This table holds formation energy, transverse speed of sound and shear modulus for 10 crystals that contain lead. The calculations used PET-OMat-S as implemented in UPET 0.3.1. Unlike the other columns, the mean atomic mass follows directly from the formula.

```
crystal               formation energy (eV/atom)  transverse speed of sound (km/s)  shear modulus (GPa)  mean atomic mass (u)
Si4PbC5 (Cm)                               0.160                             5.283                149.2                    38
Ge9Pb (Imm2)                               0.075                             2.464                 33.7                    86
MgPb3Se4 (Pm-3m)                          -0.649                             1.913                 25.9                   120
La5Pb3Br (P6_3/mcm)                       -0.885                             1.797                 25.5                   155
Li2CuPb (F-43m)                           -0.212                             1.858                 24.3                    71
Ag3PbP7 (P2_1/m)                          -0.029                             2.164                 24.0                    68
SnPb4TeSe4 (R3m)                          -0.509                             1.643                 20.4                   139
Sn2Pb2Te3Se (I4/mmm)                      -0.368                             1.674                 19.6                   139
ZnPbS2 (R-3m)                             -0.471                             1.240                 10.0                    84
ZrGe5Pb4 (I-4)                             0.302                             0.900                  5.3                   128
```

In most cases, the crystal with the higher shear modulus also has the higher transverse speed of sound. Compare La5Pb3Br and Ag3PbP7. La5Pb3Br has a higher shear modulus (25.5 GPa, against 24.0 GPa for Ag3PbP7), but a lower transverse speed of sound (1.797 km/s, against 2.164 km/s). The highest transverse speed of sound is found for Si4PbC5 (5.283 km/s), the lowest transverse speed of sound for ZrGe5Pb4 (0.900 km/s).